Change in volume per atom and distance to the site's neighbours of point defects in crystals that contain cadmium

We report the change in volume per atom and distance to the site's neighbours of 18 point defects in crystals that contain cadmium. The values were obtained from PBEsol calculations in GPAW.

| crystal | crystal structure | defect | change in volume (%) | mean distance to neighbours (Å) |
|---|---|---|---|---|
| Cd2TeSe | R3m | Bi-doped, cell of 28 atoms | 1.74 | 2.836 |
| Be4CdAu3 | R3 | 25% Zn | 6.81 | 2.831 |
| Cd5Se4S | R3m | Sb-doped, cell of 30 atoms | 1.68 | 2.816 |
| Cd5HgTe3S3 | P3m1 | Bi-doped, cell of 36 atoms | 0.23 | 2.811 |
| MgCdSeS | R3m | 14.3% Br | 2.28 | 2.804 |
| CdHg2Te3 | C2 | 8.33% Bi | 0.07 | 2.799 |
| CdHgSeS | R3m | Te-doped, cell of 28 atoms | 1.36 | 2.763 |
| Cd2HgTe3 | P3m1 | 25% Ga | −0.67 | 2.736 |
| Cd8SeS7 | Cmmm | 14.3% P | 0.00 | 2.680 |
| CdSnP2 | I-42d | Sb-doped, cell of 32 atoms | 0.79 | 2.584 |
| CdAs2 | I4_122 | 6.25% Ge, +1% biaxial strain in the (001) plane | −0.05 | 2.555 |
| Ba3CdF8 | Pm | La-doped, cell of 24 atoms | −0.09 | 2.505 |
| CdZnS2 | P3m1 | 16.7% As | 2.04 | 2.472 |
| Zn2Cd2SeS3 | P3m1 | Li-doped, cell of 32 atoms | −2.15 | 2.429 |
| CdCu2GeSe4 | I-42m | 25% As | −0.74 | 2.421 |
| Cr2CdS4 | spinel | 12.5% Pt | 0.19 | 2.417 |
| CdSe | wurtzite | 5.56% Be | −2.67 | 2.291 |
| ZnCdCu4Sn2S8 | P-42m | V-doped, cell of 32 atoms | −2.07 | 2.249 |

A larger change in volume per atom generally goes with a larger distance to the site's neighbours, although not in every case. A departure from this pattern appears for CdZnS2 with 16.7% As and CdHg2Te3 with 8.33% Bi. The change in volume per atom is larger for CdZnS2 with 16.7% As (2.04 %) than for CdHg2Te3 with 8.33% Bi (0.07 %), yet the distance to the site's neighbours is smaller for CdZnS2 with 16.7% As (2.472 Å) than for CdHg2Te3 with 8.33% Bi (2.799 Å).

The distance to the site's neighbours is largest for Bi-doped Cd2TeSe and smallest for V-doped ZnCdCu4Sn2S8. For the 3 crystals that contain zinc, the mean distance to the site's neighbours is 2.383 Å. The remaining crystals average 2.657 Å.